Computed effective hole mass and effective electron mass: crystals of three elements

We calculated the effective hole mass and effective electron mass for 7 crystals of three elements and collected the results in the table below. The method was LAK, and the program was VASP.

```
crystal	structure	hole mass (mₑ)	electron mass (mₑ)
GaAlAs2	P-4m2	0.210	0.171
Al4PN3	Pm-3m	0.446	0.277
Sr4SeS3	Pm-3m	0.574	0.429
YGaN2	R-3m	0.736	0.454
HfSnO4	R-3m	1.126	0.377
ScInN2	P-4m2	1.171	0.288
LaTaO4	P-4m2	4.343	0.908
```

Of all the crystals, LaTaO4 had the largest effective electron mass (0.908 mₑ), while GaAlAs2 had the smallest (0.171 mₑ). As a rule, a larger effective hole mass went along with a larger effective electron mass in this table. The rule was a tendency, and it had exceptions. Not all crystals followed this. Compared with Sr4SeS3, ScInN2 had a larger effective hole mass, 1.171 mₑ against 0.574 mₑ, and still a smaller effective electron mass, 0.288 mₑ against 0.429 mₑ.